We ran r2SCAN calculations in VASP on 8 crystals that contain platinum, and what you see in the table are the resulting density of states near the Fermi level and density.

```
crystal    structure  DOS within 0.2 eV of the Fermi level (states/eV per atom)  density (g/cm³)
YbPt5         P6/mmm                                                      0.554             17.7
Sr2ZnPt          R3m                                                      0.530              5.4
TaPt3           Pmmn                                                      0.510             20.3
Co2NiPtB4         Pm                                                      0.482             10.1
PtGe           P-3m1                                                      0.363             11.0
AgPtBi2        P-3m1                                                      0.343             12.2
LaPt2B2C      I4/mmm                                                      0.338             11.5
PtSi       NiAs type                                                      0.326             11.7
```

The density spans from 5.4 g/cm³ for Sr2ZnPt up to 20.3 g/cm³ for TaPt3. Density of states near the Fermi level and density don't seem to be connected in any clear way for these crystals.